Listed below are 12 crystals that contain titanium with their shear modulus, mean nearest-neighbour distance and formation energy, as calculated with SevenNet-l3i5 in SevenNet 0.13.0.

```
crystal	structure	shear modulus (GPa)	mean nearest-neighbour distance (Å)	formation energy (eV/atom)
Ti2Al8NiCu	P4/mmm	44	2.57	-0.23
Ti2MnFe	P4/mmm	52	2.57	-0.47
Ti4Co5Pt	P4/mmm	37	2.54	-0.39
Zr2Hf2TiS10	R-3m	44	2.53	-1.26
TiV3Pd4Si4	Pm	54	2.44	-0.59
Ti2Ni3PtSi2	Pm	46	2.44	-0.72
Zr2TiVC4	Pmmm	164	2.25	-0.59
Zr2HfTiN4	Cm	129	2.24	-1.65
Ba4ZrTiSn2O12	I4/mmm	92	2.23	-2.68
TiMoCN	P4/mmm	114	2.14	-0.71
TiGeC2	P3m1	58	2.01	0.13
ZrHfTi2N4O2	P1	80	1.97	-2.02
```

Of the crystals listed, Zr2TiVC4 had the highest shear modulus, 164 GPa, and Ti4Co5Pt had the lowest shear modulus, 37 GPa. Crystals with a higher shear modulus tended to have a smaller mean nearest-neighbour distance. Compared with TiGeC2, Zr2TiVC4 had a higher shear modulus, 164 GPa against 58 GPa, but a larger mean nearest-neighbour distance, 2.25 Å against 2.01 Å, contrary to the tendency. Averaged over the 3 crystals that contain carbon, the shear modulus was 112 GPa, and over the rest 64 GPa.